### Results for films with (100) faces: minimum direct gap, ionisation energy and mean nearest-neighbour distance

This section reports minimum direct gap, ionisation energy and mean nearest-neighbour distance of 9 films with (100) faces, computed with PBEsol in VASP.

| crystal | crystal structure | film | minimum direct gap (eV) | ionisation energy (eV) | mean nearest-neighbour distance (Å) |
|---|---|---|---|---|---|
| GaIn3Te4(100) | I-42m | 4.1 Å | 0.64 | 4.9 | 2.87 |
| AgAuTe(100) | Cmcm | 6.6 Å | 0.77 | 4.9 | 2.67 |
| Ba2PbAs2(100) | Cmc2_1 | 8.9 Å | 0.80 | 3.1 | 2.94 |
| InAlN2(100) | Pna2_1 | 11.4 Å | 1.17 | 5.3 | 1.91 |
| Ga2PN(100) | Pmn2_1 | 5.2 Å | 1.55 | 5.6 | 2.00 |
| ZnCd2SeS2(100) | Imm2 | 8.1 Å | 1.75 | 5.9 | 2.37 |
| Ga3InO6(100) | – | 12 Å, In at the surface | 2.13 | 6.8 | 1.88 |
| Li3Al2GaO6(100) | C2/m | 13.0 Å | 2.46 | 5.0 | 1.90 |
| CaTiO3(100) | Pnma | 10.9 Å | 2.74 | 6.4 | 1.95 |

The largest mean nearest-neighbour distance in the table belongs to Ba2PbAs2(100) (2.94 Å), the smallest to Ga3InO6(100) (1.88 Å). The mean nearest-neighbour distance and the minimum direct gap broadly move in opposite directions: a larger mean nearest-neighbour distance usually comes with a smaller minimum direct gap. The tendency does not hold for ZnCd2SeS2(100) compared with InAlN2(100). With a larger mean nearest-neighbour distance (2.37 Å, against 1.91 Å for InAlN2(100)), ZnCd2SeS2(100) has a larger minimum direct gap, 1.75 eV against 1.17 eV. A similar mean nearest-neighbour distance does not imply a similar minimum direct gap: InAlN2(100) and Li3Al2GaO6(100) have mean nearest-neighbour distances of 1.91 Å and 1.90 Å, but minimum direct gaps of 1.17 eV and 2.46 eV.